# Electron affinity and ionisation energy across single layers

For 13 single layers we calculated the electron affinity and ionisation energy with PBEsol+D3(BJ) in GPAW, and the table collects those values. One thing to keep in mind: the structures were relaxed beforehand with a different method, PBEsol.

<table>
<tr><th>crystal</th><th>electron affinity (eV)</th><th>ionisation energy (eV)</th></tr>
<tr><td>Na2SnH6O6</td><td>1.99</td><td>5.982</td></tr>
<tr><td>Na2SnH6S6</td><td>2.95</td><td>5.647</td></tr>
<tr><td>Na2SnH6Se6</td><td>3.44</td><td>5.385</td></tr>
<tr><td>As2S3</td><td>3.49</td><td>5.607</td></tr>
<tr><td>GaTe</td><td>3.54</td><td>5.077</td></tr>
<tr><td>Al2TeSe</td><td>3.78</td><td>5.572</td></tr>
<tr><td>GeP</td><td>4.07</td><td>5.613</td></tr>
<tr><td>SiP</td><td>4.11</td><td>5.752</td></tr>
<tr><td>Sb4Se5S</td><td>4.59</td><td>5.564</td></tr>
<tr><td>Sb2Se3</td><td>4.64</td><td>5.497</td></tr>
<tr><td>NaAgBi2Cl8</td><td>4.65</td><td>6.061</td></tr>
<tr><td>PbP</td><td>4.71</td><td>5.304</td></tr>
<tr><td>AgCl</td><td>4.87</td><td>6.845</td></tr>
</table>

Among these crystals, AgCl has the highest ionisation energy, 6.845 eV, while GaTe has the lowest, 5.077 eV. So here the electron affinity doesn't follow the ionisation energy in any obvious way.